Below are the minimum direct gap and ionisation energy of 7 films with (11-20) faces, all calculated with vdW-DF-C09 in SIESTA. Before these calculations, I relaxed the structures with PBEsol.

```
crystal            crystal structure    film  minimum direct gap (eV)  ionisation energy (eV)
LiTaO3(11-20)                    R3c   7.7 Å                    3.049                    7.03
ScAlO3(11-20)                    R3c   7.6 Å                    3.709                    6.64
CdSnP2(11-20)                    R3m   8.3 Å                    0.653                    5.05
GaInSbN(11-20)                   R3m   3.9 Å                    1.714                    4.99
Pb5Te2Se2S(11-20)                R3m   6.6 Å                    0.716                    4.60
Mg3ZnO4(11-20)                  R-3m   6.0 Å                    1.505                    4.57
MgGeN2(11-20)                   P3m1  16.0 Å                    0.529                    4.45
```

- Broadly speaking, a crystal with a higher ionisation energy also has a larger minimum direct gap, but the pattern is not strict.
- Compare CdSnP2(11-20) with Mg3ZnO4(11-20). The ionisation energy of CdSnP2(11-20) is higher (5.05 eV against 4.57 eV), and still its minimum direct gap of 0.653 eV is smaller than that of Mg3ZnO4(11-20), which is 1.505 eV.
- The highest ionisation energy belongs to LiTaO3(11-20) (7.03 eV), while MgGeN2(11-20) has the lowest (4.45 eV).